**Calculated Fermi velocity and density of states near the Fermi level for crystals that contain copper**

Values of Fermi velocity and density of states near the Fermi level for 16 crystals that contain copper are given below. They were computed with Quantum ESPRESSO using PBEsol. Input structures: relaxed with PBE. The mean atomic mass listed for each crystal follows directly from its formula.

```
crystal,mean Fermi velocity (×10⁵ m/s),mean atomic mass (u),DOS within 0.2 eV of the Fermi level (states/eV per atom)
AlCu (CsCl type),8.885,45,0.344
CuIrW2 (Pmm2),3.931,156,0.667
Ti2AlCu (P4/mmm),2.867,47,1.227
CoNiCu (I4mm),3.120,60,0.920
YVCoCu (Amm2),1.799,66,0.748
CoNi2Cu (P4mm),2.605,60,1.105
NiCu2Pt (Pmm2),2.683,95,1.019
NiCu (C2/m),2.367,61,1.104
AlCu (R-3m),9.332,45,0.333
AlCu (P4/nmm),8.874,45,0.372
TiAl2Cu (R3m),3.126,41,0.598
TiCu (R-3m),3.244,56,1.241
CuPt (R-3m),7.157,129,0.446
CuPt (CsCl type),3.038,129,1.075
CoNi2Cu (Cmmm),2.314,60,1.296
CuAg2Sn (P3m1),10.502,99,0.310
```

- The largest value of Fermi velocity belongs to CuAg2Sn (10.502 ×10⁵ m/s), the smallest to YVCoCu (1.799 ×10⁵ m/s).
- The data show a general tendency for Fermi velocity to fall as density of states near the Fermi level rises.
- TiCu and YVCoCu do not follow this tendency. The density of states near the Fermi level of TiCu is higher (1.241 states/eV per atom vs. 0.748 states/eV per atom), yet its Fermi velocity is higher than that of YVCoCu (3.244 ×10⁵ m/s vs. 1.799 ×10⁵ m/s).
- Crystals that contain nickel (5 entries) have a mean Fermi velocity of 2.618 ×10⁵ m/s, the others one of 5.705 ×10⁵ m/s.